## Mean nearest-neighbour distance and density calculated for crystals of space group C2

Using GPAW 26.7.0, the mean nearest-neighbour distance and density were calculated at the LDA level for 11 crystals of space group C2, and the values are summarised in the following table.

```
crystal,mean nearest-neighbour distance (Å),density (g/cm³)
LaYNb2O8,1.9369,6.1
TeSe2,2.5597,6.3
SiGeO4,1.6498,3.1
TiSi2O6,1.6433,2.7
La3Y3Nb2O14,2.0830,6.2
Cu2BrN,2.0440,6.0
BaSr2Sn3O6,2.1632,6.3
Nb3AsP2,2.5087,7.3
Al3Hg5,2.7337,10.8
Te2Se,2.7024,6.6
SiO2,1.6189,2.0
```

At 2.7337 Å, the mean nearest-neighbour distance of Al3Hg5 is the largest in the set. The smallest value, 1.6189 Å, belongs to SiO2. Crystals with a larger mean nearest-neighbour distance generally have a higher density as well.

The comparison of TeSe2 with Nb3AsP2 runs counter to this trend. Although TeSe2 has the larger mean nearest-neighbour distance of the two (2.5597 Å against 2.5087 Å), its density is lower (6.3 g/cm³ against 7.3 g/cm³). A similar mean nearest-neighbour distance does not imply a similar density: Al3Hg5 and Te2Se, at 2.7337 Å and 2.7024 Å, have densities of 10.8 g/cm³ and 6.6 g/cm³ respectively. Calculations with LDA typically underestimate volumes by a small amount and therefore overestimate densities slightly. It should be borne in mind that some of these crystals are purely hypothetical, and calculations of this type do not reveal which of them can be made.